## Calculated band gaps of crystals that contain chlorine

The band gaps shown below were not measured but calculated, with r2SCAN in GPAW, for 10 crystals that contain chlorine. The structures used here were not relaxed with the same method but had been relaxed beforehand with PBE. We should keep in mind that the mean atomic mass is fixed by the formula and is therefore not a calculated result.

\begin{tabular}{lrrr}
\hline
crystal & structure & band gap (eV) & mean atomic mass (u) \\
\hline
Hg3Cl2O2 & P2\_1/c & 0.672 & 100.7 \\
NaAgCl2 & P3m1 & 2.535 & 50.4 \\
Na4BrCl3 & I4/mmm & 5.496 & 34.8 \\
Cs2InBiBr4Cl2 & I4/mmm & 1.098 & 98.0 \\
Cs2NaInCl6 & Fm-3m & 3.570 & 61.6 \\
Cs2SnPbCl6 & P4/mmm & 1.682 & 80.4 \\
LaH2Cl & P6/mmm & 2.132 & 44.1 \\
MgH4Cl2O2 & C2/m & 6.029 & 14.6 \\
CaCl2 & Pnnm & 5.931 & 37.0 \\
Ag2ClF & P4/mmm & 0.769 & 67.5 \\
\hline
\end{tabular}

Reading down the column, we find that the band gap is largest for MgH4Cl2O2, at 6.029 eV, and smallest for Hg3Cl2O2, at 0.672 eV. In most cases, the crystal with the larger band gap of a pair is also the one whose mean atomic mass is lower, so one property tends to fall as the other rises. The comparison of Cs2NaInCl6 with LaH2Cl goes against the trend. Although Cs2NaInCl6 has the larger band gap of the two, 3.570 eV rather than 2.132 eV, its mean atomic mass is higher: 61.6 u against 44.1 u.